This table holds calculated effective hole mass, band gap and effective electron mass for 6 crystals that contain lithium. The calculations used PBE as implemented in CP2K 2026.2. All structures had been relaxed with r2SCAN prior to the calculations. The column of mean atomic mass comes from the chemical formula alone.

```json
[
  {"crystal": "Li8I7Cl (Fm-3m)", "mean atomic mass (u)": 61.2, "hole mass (mₑ)": 0.7, "band gap (eV)": 3.805, "electron mass (mₑ)": 0.4},
  {"crystal": "LiTaN2 (R-3m)", "mean atomic mass (u)": 54.0, "hole mass (mₑ)": 0.4, "band gap (eV)": 1.478, "electron mass (mₑ)": 0.7},
  {"crystal": "LiScAg2Cl6 (Fm-3m)", "mean atomic mass (u)": 48.0, "hole mass (mₑ)": 1.4, "band gap (eV)": 1.645, "electron mass (mₑ)": 0.4},
  {"crystal": "LiTiSnBiO6 (R3)", "mean atomic mass (u)": 47.8, "hole mass (mₑ)": 2.1, "band gap (eV)": 2.138, "electron mass (mₑ)": 4.1},
  {"crystal": "LiTi2BiO6 (R3)", "mean atomic mass (u)": 40.8, "hole mass (mₑ)": 2.1, "band gap (eV)": 2.712, "electron mass (mₑ)": 1.6},
  {"crystal": "LiNbO2 (P6_3/mmc)", "mean atomic mass (u)": 33.0, "hole mass (mₑ)": 0.7, "band gap (eV)": 1.678, "electron mass (mₑ)": 1.7}
]
```

Where the mean atomic mass is higher, the effective electron mass is usually smaller. LiTaN2 has a higher mean atomic mass than LiScAg2Cl6 (54.0 u against 48.0 u). Its effective electron mass is nevertheless larger: 0.7 mₑ against 0.4 mₑ. LiScAg2Cl6 and LiTiSnBiO6 have nearly the same mean atomic mass (48.0 u and 47.8 u) but clearly different effective electron mass (0.4 mₑ and 4.1 mₑ).

With PBE, calculated band gaps tend to come out smaller than in experiment.